### Films that contain oxygen: surface energy, electron affinity, band gap and mean nearest-neighbour distance

Below are 9 films that contain oxygen, each with its surface energy, electron affinity, band gap and mean nearest-neighbour distance as calculated with PBE in VASP 6.6.1.

| crystal | crystal structure | film | surface energy (J/m²) | electron affinity (eV) | band gap (eV) | mean nearest-neighbour distance (Å) |
|---|---|---|---|---|---|---|
| CaO(001) | rock salt | 19.4 Å | 0.639 | 1.1 | 2.942 | 2.3949 |
| CsClO3(100) | Pmn2_1 | 6.6 Å | 0.117 | 1.1 | 5.207 | 1.8405 |
| Rb2O(10-11) | R-3m | 10.9 Å | 0.162 | 1.5 | 0.306 | 2.7189 |
| LuNbO4(001) | P2_1 | 5.3 Å | 1.701 | 1.5 | 2.356 | 2.0149 |
| Sr2SO(11-20) | R-3m | 4.0 Å | 0.509 | 1.9 | 2.329 | 2.4516 |
| Ba2LaNbO6(010) | C2/m | 9.2 Å | 1.035 | 2.9 | 2.088 | 2.1752 |
| MnZnTeO(11-20) | P3m1 | 5.9 Å | -0.016 | 4.1 | 0.702 | 2.1174 |
| HfTiO4(100) | P-42_1m | 4.8 Å | 0.816 | 4.2 | 3.567 | 1.8659 |
| HfSnO4(010) | P2_1/m | 3.5 Å | 0.814 | 5.0 | 2.800 | 1.9954 |

The band gap ranges from 0.306 eV for Rb2O(10-11) up to 5.207 eV for CsClO3(100). Crystals with a larger mean nearest-neighbour distance mostly have a smaller band gap. LuNbO4(001) and CaO(001) are one counterexample. The mean nearest-neighbour distance of CaO(001) (2.3949 Å) is larger than that of LuNbO4(001) (2.0149 Å), but the band gap of CaO(001) (2.942 eV) is larger than that of LuNbO4(001) (2.356 eV).